## Crystals that contain titanium: volume per atom and density

SIESTA calculations at the PBEsol level gave the volume per atom and density of 13 crystals that contain titanium shown in the table. The column of mean atomic mass is derived from the formula of each crystal rather than calculated.

```
crystal,structure,mean atomic mass (u),volume per atom (Å³),density (g/cm³)
Ba2TiMoO6,Fm-3m,51.4,12.8,6.67
Ti3NbO8,C222,30.4,11.8,4.29
Ti2Nb3Si3,P6_3/mcm,57.3,15.4,6.18
Ti2N2O,Cc,27.9,10.3,4.49
Ti2Pb2O5,P4/mmm,65.6,13.7,7.94
Ti3Ru,Cmcm,61.2,15.2,6.68
TiSi2,Cmcm,34.7,14.0,4.12
TiVW2Se8,Cmm2,91.5,21.6,7.05
Li2TiMoO6,R3,25.4,10.0,4.20
BaSrTi2O6,P4/mmm,41.7,12.2,5.66
TiNbC2,R-3m,41.2,10.5,6.49
Ti3Pd5,P4/mmm,84.5,15.0,9.33
TiNbSi4,C2/m,42.2,14.4,4.87
```

The density ranges from 4.12 g/cm³ for TiSi2 to 9.33 g/cm³ for Ti3Pd5. A higher density usually goes together with a higher mean atomic mass in this table.

This does not hold for Ti2N2O and TiSi2: Ti2N2O has the higher density of the two, 4.49 g/cm³ compared with 4.12 g/cm³, while its mean atomic mass of 27.9 u is lower than the 34.7 u of TiSi2. TiSi2 has heavier atoms than Ti2N2O, yet it has the lower density. The explanation is the volume per atom, which is 14.0 Å³ for TiSi2 and 10.3 Å³ for Ti2N2O.

Whether all of these crystals can actually be made is not shown by such calculations. Several exist only on paper.